We calculated the elastic constant C11, elastic constant C13 and mean nearest-neighbour distance of 11 crystals of space group P4/mmm with PET-OMAD-S in UPET 0.3.1. The table reports the results. No calculation enters the mean atomic mass. It is derived from the formula of each crystal.

| crystal | mean atomic mass (u) | C11 (GPa) | C13 (GPa) | mean nearest-neighbour distance (Å) |
|---|---|---|---|---|
| CsCuICl | 89.70 | 16.23 | 6.8 | 2.9293 |
| NaSc2AgTe4 | 91.40 | 111.70 | 26.6 | 2.9159 |
| Ta3Nb | 158.94 | 198.66 | 154.4 | 2.8405 |
| Al7Si | 27.12 | 124.06 | 59.5 | 2.8068 |
| K2PdBr4 | 72.03 | 26.10 | 6.2 | 2.7033 |
| Cu2AgAu | 107.98 | 193.91 | 133.7 | 2.6705 |
| Ti2NbRu3 | 81.97 | 343.10 | 171.4 | 2.6512 |
| Ti3Pd5 | 84.46 | 177.77 | 129.4 | 2.6427 |
| Ti2CuRu | 65.09 | 267.24 | 126.9 | 2.6311 |
| VWSi2Ge2 | 72.70 | 303.06 | 95.6 | 2.5599 |
| YInN2 | 57.94 | 312.44 | 95.2 | 2.3846 |

Crystals with a larger mean nearest-neighbour distance tend to have a lower elastic constant C11. The tendency does not hold for Ta3Nb and K2PdBr4. Although the mean nearest-neighbour distance is larger for Ta3Nb, at 2.8405 Å compared with 2.7033 Å, its elastic constant C11 of 198.66 GPa is higher than the 26.10 GPa of K2PdBr4. For the 3 crystals that contain titanium, the mean elastic constant C11 is 262.70 GPa. It is 160.77 GPa for all other crystals.